Values of density of states near the Fermi level and Fermi velocity for 8 crystals that contain molybdenum follow. They were calculated with revPBE in SIESTA 5.4.2. The crystal structures had been relaxed with PBEsol before these calculations.

| crystal | structure | DOS within 0.2 eV of the Fermi level (states/eV per atom) | mean Fermi velocity (×10⁵ m/s) |
|---|---|---|---|
| WMoN2 | P-3m1 | 0.4 | 7.4 |
| IrMo | R-3m | 0.8 | 6.4 |
| CoCuRhMo | I-4m2 | 0.8 | 3.0 |
| TaWMo | Fmm2 | 0.5 | 7.7 |
| NbAlMo | P3m1 | 0.5 | 4.1 |
| CoNiCuMo | I-4m2 | 0.8 | 2.9 |
| HfMoN2 | P-6m2 | 0.3 | 2.4 |
| LiMoO2 | R-3m | 0.2 | 6.6 |

Across the table, density of states near the Fermi level and Fermi velocity vary without a clear relation.